Surface energy, work function and density of states near the Fermi level of films with (010) faces

The data cover 10 films with (010) faces. For each one the table gives the surface energy, work function and density of states near the Fermi level. We calculated them with PBEsol, using GPAW.

```
crystal         crystal structure    film  surface energy (J/m²)  work function (eV)  DOS within 0.2 eV of the Fermi level (states/eV per atom)
TiTa(010)                    Cmmm  11.5 Å                   2.29                4.66                                                        1.8
HfNiSiGe(010)              P2_1/m   3.7 Å                   1.77                4.53                                                        0.8
TiCoSi(010)                  Pnma   5.5 Å                   2.74                4.56                                                        0.8
TiAl4Ni(010)                 Amm2   5.9 Å                   1.69                4.29                                                        0.7
NbW2SiGe5(010)                 Cm   4.7 Å                   1.87                4.51                                                        0.6
InAgBi(010)                  Imm2   8.4 Å                   0.30                4.06                                                        0.6
Mg2Bi(010)                   Amm2   7.1 Å                   0.52                3.94                                                        0.5
Zr2SiC(010)                Pmc2_1  15.1 Å                   2.23                3.94                                                        0.4
HfTaCrN3(010)                Imm2   6.5 Å                   1.39                3.23                                                        0.4
TiAl2N3(010)                 Pmmn   4.1 Å                   1.63                2.89                                                        0.3
```

The highest density of states near the Fermi level belongs to TiTa(010) (1.8 states/eV per atom). The lowest density of states near the Fermi level belongs to TiAl2N3(010) (0.3 states/eV per atom). Sorting by work function roughly sorts by density of states near the Fermi level too. Crystals with a larger work function mostly have a higher density of states near the Fermi level. NbW2SiGe5(010) is an exception. Its work function is larger than that of TiAl4Ni(010) (4.51 eV against 4.29 eV). Yet its density of states near the Fermi level is lower: 0.6 states/eV per atom against 0.7 states/eV per atom.